The table below gives the distance to the site's neighbours and substitution energy of 10 point defects in crystals that contain indium. All values come from r2SCAN calculations carried out in the unnamed code.

```
crystal     crystal structure                      defect  mean distance to neighbours (Å)  substitution energy (eV)
MgAlInO4                  R3m  Ge-doped, cell of 28 atoms                             1.91                       5.7
Sc2GaInO6                  R3  Cd-doped, cell of 40 atoms                             2.23                       4.1
In2S3                    R-3c  As-doped, cell of 30 atoms                             2.73                       2.3
In2SeS2                I4_1md   P-doped, cell of 40 atoms                             2.53                       2.2
InN                  wurtzite  Pb-doped, cell of 36 atoms                             2.23                       2.0
InAs                rock salt  Hg-doped, cell of 32 atoms                             2.89                       0.8
AlIn5Sb2P4               P3m1  Sn-doped, cell of 36 atoms                             2.73                       0.6
In2Pt            antifluorite  Ga-doped, cell of 24 atoms                             2.68                       0.2
InPd3                  I4/mmm  Ga-doped, cell of 32 atoms                             2.78                       0.2
AlGa2In3N6                 Cm  Si-doped, cell of 36 atoms                             1.80                      -0.5
```

Among these crystals, Hg-doped InAs has the largest distance to the site's neighbours, 2.89 Å, and Si-doped AlGa2In3N6 the smallest, 1.80 Å. We find no clear connection between the distance to the site's neighbours and the substitution energy of these crystals. Averaged over the 3 crystals that contain aluminium, the distance to the site's neighbours is 2.15 Å. For the rest of the table it is 2.58 Å.

Throughout, the defects are neutral, and the pure elements serve as the reference for the atoms that are exchanged.